## Data set on crystals that contain lanthanum: mean nearest-neighbour distance, formation energy and band gap

Calculated values of mean nearest-neighbour distance, formation energy and band gap are given for 12 crystals that contain lanthanum. All calculations were carried out in VASP at the r2SCAN level.

```
crystal      structure  mean nearest-neighbour distance (Å)  formation energy (eV/atom)  band gap (eV)
LaScAl4           Pmma                               2.8707                       -0.50           0.00
KLaZr2O6        P4/mmm                               2.2261                       -3.54           3.59
NaLi2LaP2        P-3m1                               2.6860                       -1.11           1.04
RbLaV2O6         Fm-3m                               2.0884                       -2.85           0.00
La5Sn3        P6_3/mcm                               3.3064                       -0.83           0.00
La2Zn6Ge3        P-62m                               2.6437                       -0.52           0.00
LaNi2Si           R-3m                               2.5090                       -0.67           0.00
K2La2Si3O10     I4/mmm                               1.9372                       -2.97           3.30
La2AlBiO6         C2/m                               2.0613                       -2.96           2.76
La2HfTe2N2       P-6m2                               2.5852                       -1.21           0.00
La2Pt2SiGe        Imm2                               2.6955                       -1.25           0.00
La2Si2O7          C2/m                               1.7720                       -3.48           5.11
```

The smallest mean nearest-neighbour distance was calculated for La2Si2O7, 1.7720 Å, whereas La5Sn3 reaches the largest mean nearest-neighbour distance in the set, 3.3064 Å. In general, the mean nearest-neighbour distance is larger where the formation energy is higher. Compare LaNi2Si and La2Pt2SiGe: the formation energy is higher for LaNi2Si (-0.67 eV/atom against -1.25 eV/atom), whereas the mean nearest-neighbour distance of LaNi2Si is smaller (2.5090 Å against 2.6955 Å). This does not follow the tendency.